For 16 crystals of three elements, maximum atomic spin moment and formation energy were calculated with PBE in GPAW 26.7.0 and are given in the table. The mean atomic mass was not calculated but followed from the formula.

```json
[
  {"crystal": "Ni3CuAg2 (P3m1)", "mean atomic mass (u)": 75.89, "max. spin moment of an atom (μB)": 0.8, "formation energy (eV/atom)": 0.2052},
  {"crystal": "Zn4CoO5 (Immm)", "mean atomic mass (u)": 40.04, "max. spin moment of an atom (μB)": 2.5, "formation energy (eV/atom)": -1.1065},
  {"crystal": "VWO5 (Pmm2)", "mean atomic mass (u)": 44.97, "max. spin moment of an atom (μB)": 0.6, "formation energy (eV/atom)": -2.1587},
  {"crystal": "ZnNi2Pt3 (C2/m)", "mean atomic mass (u)": 128.00, "max. spin moment of an atom (μB)": 0.7, "formation energy (eV/atom)": -0.2281},
  {"crystal": "Mn5HgTe6 (P3m1)", "mean atomic mass (u)": 103.41, "max. spin moment of an atom (μB)": 4.3, "formation energy (eV/atom)": -0.0498},
  {"crystal": "HfVO4 (P2_1)", "mean atomic mass (u)": 48.90, "max. spin moment of an atom (μB)": 1.0, "formation energy (eV/atom)": -2.7952},
  {"crystal": "MnCu7As4 (Amm2)", "mean atomic mass (u)": 66.62, "max. spin moment of an atom (μB)": 3.0, "formation energy (eV/atom)": 0.0007},
  {"crystal": "GeNi2O4 (spinel)", "mean atomic mass (u)": 36.29, "max. spin moment of an atom (μB)": 1.6, "formation energy (eV/atom)": -1.0614},
  {"crystal": "MnFe6Pt (Cmmm)", "mean atomic mass (u)": 73.14, "max. spin moment of an atom (μB)": 2.5, "formation energy (eV/atom)": 0.0091},
  {"crystal": "MnCdTe2 (P-4m2)", "mean atomic mass (u)": 105.64, "max. spin moment of an atom (μB)": 4.0, "formation energy (eV/atom)": -0.2882},
  {"crystal": "MnHgSe2 (R3m)", "mean atomic mass (u)": 103.37, "max. spin moment of an atom (μB)": 4.2, "formation energy (eV/atom)": -0.2902},
  {"crystal": "MnFe2Au (Pmm2)", "mean atomic mass (u)": 90.90, "max. spin moment of an atom (μB)": 3.3, "formation energy (eV/atom)": 0.1319},
  {"crystal": "VCrTe3 (R-3)", "mean atomic mass (u)": 97.15, "max. spin moment of an atom (μB)": 3.0, "formation energy (eV/atom)": -0.2446},
  {"crystal": "VFe2Sn (Ama2)", "mean atomic mass (u)": 70.34, "max. spin moment of an atom (μB)": 2.2, "formation energy (eV/atom)": 0.0326},
  {"crystal": "Li2MnCl4 (I4/mmm)", "mean atomic mass (u)": 30.09, "max. spin moment of an atom (μB)": 4.3, "formation energy (eV/atom)": -1.5112},
  {"crystal": "Fe2NiIr (P3m1)", "mean atomic mass (u)": 90.65, "max. spin moment of an atom (μB)": 2.7, "formation energy (eV/atom)": 0.0848}
]
```

The 7 crystals that contain manganese had a mean maximum atomic spin moment of 3.7 μB, the others one of 1.7 μB. The data gave no sign of a clear link between maximum atomic spin moment and mean atomic mass.